### Minimum direct gap, ionisation energy and electron affinity of films that contain cadmium

The table below lists the minimum direct gap, ionisation energy and electron affinity of 6 films that contain cadmium, all calculated with PBE+D3 in Quantum ESPRESSO. The structures themselves come from an earlier relaxation with PBEsol.

| crystal | crystal structure | film | minimum direct gap (eV) | ionisation energy (eV) | electron affinity (eV) |
|---|---|---|---|---|---|
| CdZnS2(11-20) | P3m1 | 7.9 Å | 2.2 | 6.110 | 3.89 |
| ZnCd2SeS2(100) | I-4m2 | 4.1 Å | 2.0 | 5.584 | 3.62 |
| MgCd2Te3(010) | Imm2 | 13.7 Å | 1.7 | 5.494 | 3.84 |
| CdHgTeS(11-20) | R3m | 8.7 Å | 0.9 | 5.326 | 4.41 |
| ZnCdTe2(11-20) | R3m | 8.9 Å | 1.6 | 5.249 | 3.61 |
| CdHgTeSe(11-20) | R3m | 8.9 Å | 0.8 | 5.227 | 4.41 |

As a rule, ionisation energy and minimum direct gap rise together in this table. CdHgTeS(11-20) and ZnCdTe2(11-20) go against this tendency. CdHgTeS(11-20) has the higher ionisation energy (5.326 eV against 5.249 eV), yet its minimum direct gap is smaller than that of ZnCdTe2(11-20): 0.9 eV compared with 1.6 eV. CdZnS2(11-20) tops the list for minimum direct gap with 2.2 eV, while CdHgTeSe(11-20) comes last with 0.8 eV.